Crystals of space group P3m1: band gap, Young's modulus and mean nearest-neighbour distance

Here we collect the band gap, Young's modulus and mean nearest-neighbour distance of 7 crystals of space group P3m1. The values come from calculations with PBEsol, run in GPAW.

| crystal | band gap (eV) | Young's modulus (GPa) | mean nearest-neighbour distance (Å) |
|---|---|---|---|
| MgGeN2 | 0.22 | 182.0 | 1.88 |
| YAlO3 | 2.86 | 94.1 | 1.97 |
| AlIn3N4 | 0.24 | 162.3 | 2.05 |
| RbKGeF6 | 5.97 | 29.4 | 2.06 |
| ZnSnSeS | 0.62 | 37.9 | 2.48 |
| TiAl2Rh | 0.00 | 153.8 | 2.63 |
| Mg2CdTe2Se | 1.12 | 36.5 | 2.68 |

In most cases, a higher Young's modulus comes with a smaller band gap. MgGeN2 and TiAl2Rh break the pattern. The Young's modulus is 182.0 GPa for MgGeN2 and 153.8 GPa for TiAl2Rh. The band gap is 0.22 eV for MgGeN2 and 0.00 eV for TiAl2Rh, so that of MgGeN2 is larger. The mean Young's modulus is 136.7 GPa for the 3 crystals that contain aluminium. It is 71.5 GPa for the remaining ones. The lowest Young's modulus belongs to RbKGeF6 (29.4 GPa). The highest belongs to MgGeN2 (182.0 GPa). Measured band gaps are usually larger than those from PBEsol.